Crystals of space group Amm2: computed transverse speed of sound, band gap and maximum zone-centre phonon frequency without LO shift

The transverse speed of sound, band gap and maximum zone-centre phonon frequency without LO shift of 12 crystals of space group Amm2, calculated at the PBEsol level with VASP, are listed in the table.

| crystal | transverse speed of sound (km/s) | band gap (eV) | max. phonon at Γ, no LO shift (cm⁻¹) |
|---|---|---|---|
| Sr2HfTiO6 | 3.645 | 2.62 | 781.6 |
| Al3InSb2As2 | 2.587 | 0.29 | 338.4 |
| TiNbAl4 | 4.460 | 0.00 | 373.4 |
| AlB3Sb4 | 3.100 | 0.00 | 575.7 |
| La2SiGe | 2.559 | 0.00 | 262.5 |
| Ni2Pd3PtSi3 | 2.579 | 0.00 | 405.4 |
| La2AlSi | 2.113 | 0.00 | 341.9 |
| K4Ag2BiAs | 1.499 | 0.99 | 211.9 |
| Mg3ZnTeSe2S | 2.143 | 0.78 | 319.8 |
| AlB3As4 | 4.142 | 0.30 | 664.5 |
| Sr2ScTaO6 | 3.507 | 1.38 | 800.5 |
| Ca2ZnAg | 1.977 | 0.00 | 177.8 |

As a general tendency, crystals whose transverse speed of sound is higher also have a higher maximum zone-centre phonon frequency without LO shift. An exception is provided by TiNbAl4 and Sr2ScTaO6: TiNbAl4 has the higher transverse speed of sound (4.460 km/s against 3.507 km/s), yet its maximum zone-centre phonon frequency without LO shift is lower (373.4 cm⁻¹ against 800.5 cm⁻¹). La2SiGe and La2AlSi do not follow the tendency either. With 2.559 km/s against 2.113 km/s, the transverse speed of sound of La2SiGe is higher, but its maximum zone-centre phonon frequency without LO shift is lower (262.5 cm⁻¹ against 341.9 cm⁻¹). The highest maximum zone-centre phonon frequency without LO shift is found for Sr2ScTaO6 (800.5 cm⁻¹), the lowest for Ca2ZnAg (177.8 cm⁻¹).